### Computed formation energy and mean nearest-neighbour distance across crystals that contain barium

Here you will find 7 crystals that contain barium with their formation energy and mean nearest-neighbour distance, each value calculated using MACE-MPA-0 as implemented in MACE.

```
crystal       structure  formation energy (eV/atom)  mean nearest-neighbour distance (Å)
Ba2SrTi2SnO9       Cmmm                      -2.931                                 2.16
BaLaZn2Ge2        P-6m2                      -0.603                                 2.82
BaCaPb2O6        P4/mmm                      -1.724                                 2.31
BaPtSi3            I4mm                      -0.602                                 2.66
Ba2MgIrO6         Fm-3m                      -2.189                                 2.17
BaCaZrNbO6           Cm                      -3.077                                 2.16
Ba2NiI2Cl4       I4/mmm                      -1.734                                 2.63
```

Crystals with a larger mean nearest-neighbour distance tend to have a higher formation energy as well, though the trend has exceptions. Compare BaLaZn2Ge2 with BaPtSi3. The mean nearest-neighbour distance is 2.82 Å for BaLaZn2Ge2 and 2.66 Å for BaPtSi3, so BaLaZn2Ge2 has the larger mean nearest-neighbour distance. Even so, its formation energy is lower: -0.603 eV/atom against -0.602 eV/atom.

Not every crystal here has been made, and these calculations cannot tell which ones can be. Some exist only on paper.